Calculated values of the density and minimum optical phonon frequency for 10 crystals that contain strontium are summarized below. The calculations used SevenNet-l3i5+D3(BJ) as implemented in SevenNet.

| crystal | density (g/cm³) | min. optical phonon at Γ (cm⁻¹) |
|---|---|---|
| Sr2ScBiO6 (P4/mmm) | 6.052 | -74 |
| Na2Sr2CS (P-6) | 3.483 | 77 |
| SrTi2PbO6 (Amm2) | 6.536 | 60 |
| SrY2SnO6 (R32) | 5.188 | -184 |
| Sr2HfTiO6 (I4/m) | 6.440 | -38 |
| BaSrZr2O6 (Amm2) | 5.623 | -33 |
| Sr2ScNbO6 (P4/mmm) | 5.019 | -159 |
| SrCaPb2O6 (P4/mmm) | 6.928 | -228 |
| Ba2SrTi3O9 (Pmm2) | 5.659 | -100 |
| BaSrTe2O6 (Pm) | 5.464 | 29 |

Within this table, the minimum optical phonon frequency and the density show no clear relation. The minimum optical phonon frequency ranges from -228 cm⁻¹ for SrCaPb2O6 to 77 cm⁻¹ for Na2Sr2CS. Where a phonon frequency in the table is negative, it should be read as an imaginary frequency. This means that the structure is not stable in the form considered. The calculations say nothing about whether all of these crystals can be made, and several of them exist so far only on paper.